For 12 films that contain indium, the ionisation energy, electron affinity and band gap were calculated with vdW-DF-cx in SIESTA. The results are listed in the table below. The crystal structures were relaxed beforehand with PBEsol.

| crystal | crystal structure | film | ionisation energy (eV) | electron affinity (eV) | band gap (eV) |
|---|---|---|---|---|---|
| GaInSb2(11-20) | R3m | 4.5 Å | 4.735 | 3.62 | 1.12 |
| In2Ag3BiO6(010) | C2/m | 5.1 Å | 4.832 | 3.68 | 1.16 |
| ScInN2(010) | C2/m | 6.5 Å | 4.205 | 3.86 | 0.34 |
| GaIn3As4(010) | Cm | 10.6 Å | 4.831 | 4.00 | 0.84 |
| GaInSbAs(11-20) | P3m1 | 6.5 Å | 4.963 | 4.25 | 0.71 |
| Al2GaInP4(010) | Cm | 9.8 Å | 5.361 | 4.38 | 0.99 |
| In5SbP4(11-20) | R3m | 6.4 Å | 4.975 | 4.48 | 0.49 |
| InAgO2(11-20) | R-3m | 9.9 Å | 5.121 | 4.63 | 0.49 |
| AlIn4As3P2(100) | I-4m2 | 6.3 Å | 5.021 | 4.65 | 0.37 |
| InN(11-20) | wurtzite | 7.1 Å | 5.339 | 4.71 | 0.63 |
| GaInS3(10-10) | R32 | 7.4 Å | 6.190 | 4.75 | 1.44 |
| AlInO3(11-20) | R3c | 7.7 Å | 6.629 | 4.85 | 1.78 |

There is a general tendency for the ionisation energy to be higher where the electron affinity is larger. AlIn4As3P2(100) and Al2GaInP4(010) run against this tendency. Although the electron affinity of AlIn4As3P2(100) is larger, 4.65 eV as against 4.38 eV, its ionisation energy (5.021 eV) is lower than that of Al2GaInP4(010) (5.361 eV). The mean electron affinity is 4.63 eV for the 3 crystals that contain aluminium and 4.22 eV for all others.